In the following table, 10 crystals of space group Cm are compared by their transverse speed of sound and Young's modulus. These values come from calculations with PET-OMat-S in UPET 0.3.1.

| crystal | transverse speed of sound (km/s) | Young's modulus (GPa) |
|---|---|---|
| AlIn5Sb6 | 1.85 | 46.42 |
| Zn2CdTe3 | 1.82 | 47.07 |
| Ga3In2Sb4As | 2.13 | 61.08 |
| Ga3In2As3P2 | 2.67 | 87.26 |
| Al5InAs2N4 | 3.24 | 117.41 |
| MnCoPt2B2 | 1.82 | 120.11 |
| Nb5TeSeS2 | 2.93 | 156.42 |
| Al3Ga3AsN5 | 4.24 | 212.53 |
| Al6PN5 | 5.43 | 226.61 |
| ZrTi3CrN5 | 4.87 | 348.33 |

As a rough trend, the transverse speed of sound is higher for crystals whose Young's modulus is higher. MnCoPt2B2 and Ga3In2Sb4As go against this tendency. MnCoPt2B2 has the higher Young's modulus of the two (120.11 GPa against 61.08 GPa), but its transverse speed of sound (1.82 km/s) is lower than that of Ga3In2Sb4As (2.13 km/s).